## Calculated band gaps for crystals of space group Amm2 that contain sulfur

The following table covers 6 crystals of space group Amm2 that contain sulfur. It shows their calculated band gaps, obtained with PBE+D3(BJ) in GPAW. The mean atomic mass follows from the formula alone. No calculation of the crystal is needed for it.

```
crystal    band gap (eV)  mean atomic mass (u)
MgHg3S4            0.298                  94.3
Fe4Te3S            0.000                  79.8
MgCd3S4            1.548                  61.2
Zr2HfTiS8          0.788                  55.4
Zn5CdS6            1.319                  52.6
MgZn3S4            2.333                  43.6
```

The largest band gap in this set belongs to MgZn3S4, and the smallest band gap belongs to Fe4Te3S. Their values are 2.333 eV and 0.000 eV. Most crystals with a larger band gap have a lower mean atomic mass. This is a tendency, not a strict rule. MgHg3S4 and Fe4Te3S go against this tendency. MgHg3S4 has the larger band gap of the two (0.298 eV and 0.000 eV), but its mean atomic mass of 94.3 u is higher than that of Fe4Te3S, which is 79.8 u. In MgZn3S4 2.333 eV, MgCd3S4 1.548 eV, MgHg3S4 0.298 eV, a single element is swapped for the next member of its group. With each swap the band gap goes down.